Crystals of space group P6_3: formation energy and density

For each of 8 crystals of space group P6_3, the table gives formation energy and density. Values are results of PBEsol calculations carried out with VASP.

| crystal | formation energy (eV/atom) | density (g/cm³) |
|---|---|---|
| CsNaBeF4 | -3.0341 | 3.220 |
| GaI3O9 | -0.7845 | 5.371 |
| InI3O9 | -0.7342 | 5.256 |
| CsAlSiO4 | -2.8585 | 3.710 |
| RbAlSiO4 | -2.8577 | 3.204 |
| AlI3O9 | -1.0182 | 5.173 |
| KGaSnO4 | -1.7218 | 3.854 |
| LiIO3 | -1.1205 | 4.717 |

- Crystals with a higher formation energy tend to have a higher density as well, though not in every case.
- InI3O9 and GaI3O9 do not follow this tendency. InI3O9 has the higher formation energy (-0.7342 eV/atom against -0.7845 eV/atom), but its density (5.256 g/cm³) is lower than that of GaI3O9 (5.371 g/cm³).
- Replacing one element by the next one down its group increases the formation energy at every step: AlI3O9 -1.0182 eV/atom, GaI3O9 -0.7845 eV/atom, InI3O9 -0.7342 eV/atom.
- In this table the formation energy is highest for InI3O9 and lowest for CsNaBeF4, with values of -0.7342 eV/atom and -3.0341 eV/atom.
- Splitting the table by whether the crystals contain iodine gives mean formation energies of -0.9143 eV/atom for those 4 crystals and -2.6180 eV/atom for the others.